The following table gives 9 crystals that contain cadmium together with their band gaps, as obtained from PBEsol+D3(BJ) calculations run in Quantum ESPRESSO 7.5. The structures themselves come from an earlier relaxation with PBEsol, not from the method used for the properties. The column with the mean atomic mass follows from the formula alone, not from the calculations.

| crystal | structure | mean atomic mass (u) | band gap (eV) |
|---|---|---|---|
| Cd2TeSe | Cm | 107.85 | 0.30 |
| Mg5Cd3S8 | P222 | 44.70 | 2.28 |
| MgGa4CdO8 | F-43m | 38.83 | 2.30 |
| Mg3CdF8 | Cmmm | 28.11 | 4.80 |
| Al2CdSe4 | I-4 | 68.89 | 2.00 |
| ZnCdO2 | P3m1 | 52.45 | 0.00 |
| Cd4TeSe3 | Pmm2 | 101.77 | 0.30 |
| Cd3PbS4 | Amm2 | 84.08 | 0.51 |
| BeCd3Se2S2 | Cmm2 | 71.04 | 1.23 |

The mean atomic mass runs against the band gap here. In most pairs of crystals, the one with the larger band gap has the lower mean atomic mass. Cd3PbS4 and ZnCdO2 are an example that does not fit. Although the band gap of Cd3PbS4 is larger (0.51 eV, versus 0.00 eV for ZnCdO2), its mean atomic mass is higher (84.08 u, versus 52.45 u). Mg3CdF8 stands out with the largest band gap in the table (4.80 eV), while the smallest band gap belongs to ZnCdO2 (0.00 eV).